Computed density of states near the Fermi level, work function and mean nearest-neighbour distance of films with (001) faces that contain silicon

The following density of states near the Fermi level, work function and mean nearest-neighbour distance of 13 films with (001) faces that contain silicon were calculated with GPAW at the PBEsol level.

| crystal | crystal structure | film | DOS within 0.2 eV of the Fermi level (states/eV per atom) | work function (eV) | mean nearest-neighbour distance (Å) |
|---|---|---|---|---|---|
| CoNiSi2(001) | P2_1 | 4.4 Å | 0.541 | 4.810 | 2.2697 |
| CoNiSi(001) | Pnma | 10.5 Å | 0.949 | 4.745 | 2.2749 |
| CoPdSiGe(001) | P2_1 | 4.7 Å | 0.789 | 4.724 | 2.2927 |
| CoNi2Si6(001) | Immm | 22.7 Å | 0.163 | 4.870 | 2.3025 |
| SrSiP(001) | – | 9 Å, Si at the surface | 0.539 | 4.811 | 2.4007 |
| Pt2SiGe(001) | P2_1/c | 11.0 Å | 0.351 | 4.933 | 2.4099 |
| ZrTiSi4(001) | P2/c | 6.4 Å | 0.466 | 4.204 | 2.4630 |
| HfMo2Si6(001) | C222 | 19.5 Å | 0.379 | 4.304 | 2.5356 |
| HfSi(001) | Pnma | 10.4 Å | 0.626 | 4.092 | 2.5475 |
| TiW2Si2Ge(001) | – | 12 Å, Ti at the surface | 0.724 | 3.405 | 2.6050 |
| MoSiAs(001) | – | 8 Å, As at the surface | 0.699 | 4.756 | 2.6143 |
| Sr5Si8Ge2(001) | – | 8 Å, Ge at the surface | 0.635 | 3.626 | 2.6517 |
| BaSi(001) | – | 10 Å, Ba at the surface | 0.761 | 2.562 | 2.8727 |

Among these crystals, the largest work function belongs to Pt2SiGe(001) and the smallest work function to BaSi(001). Crystals with a larger mean nearest-neighbour distance mostly have a smaller work function, though not without exception. The tendency does not hold for Pt2SiGe(001) and CoNiSi(001). With a larger mean nearest-neighbour distance (2.4099 Å against 2.2749 Å), Pt2SiGe(001) still has a larger work function (4.933 eV against 4.745 eV). MoSiAs(001) is also an exception: its mean nearest-neighbour distance of 2.6143 Å is larger than the 2.4630 Å of ZrTiSi4(001), yet its work function of 4.756 eV is larger than that of ZrTiSi4(001) (4.204 eV).